Here you find calculated band gap, effective hole mass and effective electron mass for 6 crystals that contain tellurium. The method is LDA (VWN), and the program is FLEUR MaX-R8.1. We did not relax the structures with the same method. The relaxation was done before, with PBE. The mean atomic mass does not come from the calculations. You can get it from the formula alone.

\begin{tabular}{lrrrr}
\hline
crystal & mean atomic mass (u) & band gap (eV) & hole mass (mₑ) & electron mass (mₑ) \\
\hline
MgTe (zinc blende) & 75.95 & 2.1 & 0.39 & 0.16 \\
CaMgTeSe (R3m) & 67.74 & 1.7 & 0.36 & 0.17 \\
SrMgTeSe (R3m) & 79.62 & 1.6 & 0.39 & 0.15 \\
La2CdP2Te (P-6m2) & 96.63 & 1.1 & 0.49 & 0.63 \\
ZnTe (zinc blende) & 96.49 & 0.8 & 0.15 & 0.06 \\
CdTe (zinc blende) & 120.00 & 0.3 & 0.08 & 0.03 \\
\hline
\end{tabular}

- Crystals with a larger effective hole mass tend to have a larger effective electron mass as well.
- The trend is not strict. For SrMgTeSe the effective hole mass is 0.39 mₑ, for CaMgTeSe it is 0.36 mₑ. So SrMgTeSe has the larger effective hole mass. But the effective electron mass of SrMgTeSe (0.15 mₑ) is smaller than that of CaMgTeSe (0.17 mₑ).
- The mean effective hole mass is 0.38 mₑ for the 3 crystals that contain magnesium. It is 0.24 mₑ for the remaining crystals.